Here we look at 6 films that contain silicon. For each one, the table gives the band gap, electron affinity and ionisation energy, calculated with r2SCAN+rVV10 using VASP 6.6.1. The crystal structures themselves come from an earlier relaxation with r2SCAN, a separate method.

| crystal | crystal structure | film | band gap (eV) | electron affinity (eV) | ionisation energy (eV) |
|---|---|---|---|---|---|
| MgSiN2(11-20) | R-3m | 5.7 Å | 2.68 | 2.196 | 4.88 |
| SiO2(100) | I4_1/amd | 5.3 Å | 4.82 | 2.308 | 7.13 |
| Si5Sn(010) | Imm2 | 5.9 Å, H-capped | 1.32 | 3.153 | 4.47 |
| SiGe(110) | zinc blende | 7.9 Å, H-capped | 1.45 | 3.273 | 4.73 |
| MgSiAs2(110) | I-42d | 4.2 Å | 1.41 | 4.234 | 5.64 |
| SnSiO4(010) | P2_12_12 | 4.9 Å | 3.64 | 4.795 | 8.43 |

There is a tendency here: a higher ionisation energy usually goes along with a larger band gap. MgSiAs2(110) and MgSiN2(11-20) go against this. With 5.64 eV, MgSiAs2(110) has the higher ionisation energy (for MgSiN2(11-20) it is 4.88 eV), but the band gap of MgSiAs2(110), 1.41 eV, is smaller than that of MgSiN2(11-20), 2.68 eV. Of all the crystals in the table, SnSiO4(010) has the highest ionisation energy, 8.43 eV, and Si5Sn(010) has the lowest, 4.47 eV.